# Survey of elastic constant C12 and degree of spin polarisation near the Fermi level across crystals of two elements

The table below lists the elastic constant C12 and degree of spin polarisation near the Fermi level of 7 crystals of two elements, calculated with PBEsol in VASP 6.6.1.

| crystal | structure | C12 (GPa) | degree of spin polarisation (%) |
|---|---|---|---|
| GdPt3 | Cu3Au type | 153 | 2.8 |
| Co3Mo | Cu3Au type | 209 | 4.1 |
| NaNi2 | cubic Laves | 64 | 20.4 |
| Co2Sb | P4/nmm | 84 | 49.8 |
| MnFe | CsCl type | 218 | 50.5 |
| Ni7Sb | Fm-3m | 176 | 52.5 |
| TbBi | rock salt | 11 | 95.5 |

The elastic constant C12 ranges from 11 GPa for TbBi to 218 GPa for MnFe. For the crystals listed, elastic constant C12 and degree of spin polarisation near the Fermi level appear to be unrelated, at least in any clear way.